# Table of Young's modulus and elastic constant C44 for crystals of space group P6_3/mmc

This entry covers 11 crystals of space group P6_3/mmc. Their Young's modulus and elastic constant C44 were calculated with SevenNet-l3i5, using SevenNet 0.13.0.

| crystal | Young's modulus (GPa) | C44 (GPa) |
|---|---|---|
| NiPtGe | 93.01 | 24.1 |
| YGaPt2 | 80.57 | 38.1 |
| Ta2Al3Rh | 158.75 | 54.1 |
| BaTiTe3 | 22.04 | 4.9 |
| MnSbO3 | 116.78 | 68.5 |
| AlInS3 | 74.93 | 39.4 |
| SrLiAl | 32.05 | 11.4 |
| TiCuSb | 86.66 | 43.7 |
| Hf2VRe3 | 28.64 | 3.0 |
| MnAlNi | 159.26 | 40.2 |
| CoIrSi | 194.37 | 85.3 |

Crystals with a higher elastic constant C44 mostly have a higher Young's modulus as well. The tendency has exceptions. Compare MnSbO3 with MnAlNi. The elastic constant C44 of MnSbO3 is higher, at 68.5 GPa versus 40.2 GPa. Its Young's modulus, at 116.78 GPa versus 159.26 GPa, is lower all the same.